## Calculated minimum optical phonon frequency, elastic constant C13, bulk modulus and elastic constant C44 of crystals of space group P3m1

The table lists minimum optical phonon frequency, elastic constant C13, bulk modulus and elastic constant C44 for 11 crystals of space group P3m1, calculated with MACE-MPA-0 in MACE.

```
crystal      min. optical phonon at Γ (cm⁻¹)  C13 (GPa)  bulk modulus (GPa)  C44 (GPa)
AlGa3SbN3                                 39      10.40                71.8      11.43
Ge2SnTeSe2                                45      21.93                28.7      13.75
Mg2Zn3CdSe6                               26      30.35                49.3      16.48
CaZnCd2O4                                 46      74.80                89.3      20.49
AlGa2InSb4                                35      25.54                46.8      20.85
AlB2Sb2As                                 66      53.09                92.2      34.06
InNi2AuSb                                 62      63.94               105.8      37.45
Al3FePt4                                  36     130.75               167.6      54.01
AlGa3PN3                                  79      68.54               116.8      57.91
Co3Ni2Ru                                  71     105.97               205.1      79.97
TaCrMo2N4                                 99     248.38               356.9     148.75
```

Crystals with a higher elastic constant C44 mostly have a higher minimum optical phonon frequency as well. Compare AlGa2InSb4 with Ge2SnTeSe2. With 20.85 GPa, AlGa2InSb4 has the higher elastic constant C44 (against 13.75 GPa), yet its minimum optical phonon frequency of 35 cm⁻¹ is lower than the 45 cm⁻¹ of Ge2SnTeSe2. The minimum optical phonon frequency is highest for TaCrMo2N4, at 99 cm⁻¹, and lowest for Mg2Zn3CdSe6, at 26 cm⁻¹.